Point defects in crystals that contain zirconium: maximum atomic spin moment and maximum gap near the Fermi level

The table lists the maximum atomic spin moment and maximum gap near the Fermi level of 13 point defects in crystals that contain zirconium, calculated with r2SCAN in the unnamed plane-wave code. Relaxation of the structures was done separately, with PBE.

```
crystal	crystal structure	defect	max. spin moment of an atom (μB)	max. gap near the Fermi level (eV)
ZrZnF6	Fm-3m	Zr vacancy, cell of 31 atoms	0.412	5.9
Zr4HfO10	I4/m	Nb-doped, cell of 60 atoms	0.570	2.5
ZrHf3O8	Amm2	Hf vacancy (site 2 of 2), cell of 23 atoms	0.729	3.3
ZrTiN2O	Cc	N vacancy (site 1 of 2), cell of 29 atoms	0.302	1.1
ZrO2	P2_1/c	25% Ta	0.250	3.5
ZrTiPb2O6	Pmm2	Zr-on-Pb antisite, cell of 30 atoms	0.381	3.0
ZrHfSi2O8	I-4	Zr vacancy, cell of 59 atoms	0.408	3.8
ZrHfSiGeO8	I-4	Nb-doped, cell of 48 atoms	0.576	2.6
ZrHfGe2O8	I-4	Bi-doped, cell of 24 atoms	0.164	2.4
Zr3HfO8	Pmm2	Nb-doped, cell of 48 atoms	0.463	3.4
Zr2HfTiO8	Pm	Cu-doped, cell of 48 atoms	0.729	2.0
ZrHfTi2O8	P2	Cu interstitial, cell of 37 atoms	0.144	1.2
ZrTi3O8	Cm	Zr vacancy, cell of 47 atoms	0.561	2.0
```

No clear link between maximum gap near the Fermi level and maximum atomic spin moment appears in these data.